# Table of net spin moment per atom, density and band gap for crystals that contain strontium

This table covers 7 crystals that contain strontium. For each, it gives the net spin moment per atom, density and band gap. We calculated them with LDA in SIESTA.

| crystal | structure | net moment per atom (μB) | density (g/cm³) | band gap (eV) |
|---|---|---|---|---|
| SrFePbBi | I4/mmm | 0.593 | 9.00 | 0.000 |
| Sr2RuSnO6 | C2/m | 0.198 | 6.55 | 0.000 |
| Sr2NbRuO6 | P4/mbm | 0.088 | 6.37 | 0.000 |
| Sr2NbRuO6 | P4/mcc | 0.038 | 6.37 | 0.000 |
| SrCaRu2O6 | Amm2 | 0.000 | 6.35 | 0.000 |
| Sr2ZrRuO6 | I4/m | 0.192 | 6.17 | 0.000 |
| Sr3FeN3 | P6_3/m | 0.000 | 4.82 | 0.000 |

- In most cases, a larger net spin moment per atom comes with a higher density.
- Sr2ZrRuO6 and Sr2NbRuO6 (P4/mcc) break the pattern. The net spin moment per atom is 0.192 μB for Sr2ZrRuO6 and 0.038 μB for Sr2NbRuO6 (P4/mcc). The density is 6.17 g/cm³ for Sr2ZrRuO6 and 6.37 g/cm³ for Sr2NbRuO6 (P4/mcc), so that of Sr2ZrRuO6 is lower.
- SrFePbBi has the highest density in the table, 9.00 g/cm³. Sr3FeN3 has the lowest, 4.82 g/cm³.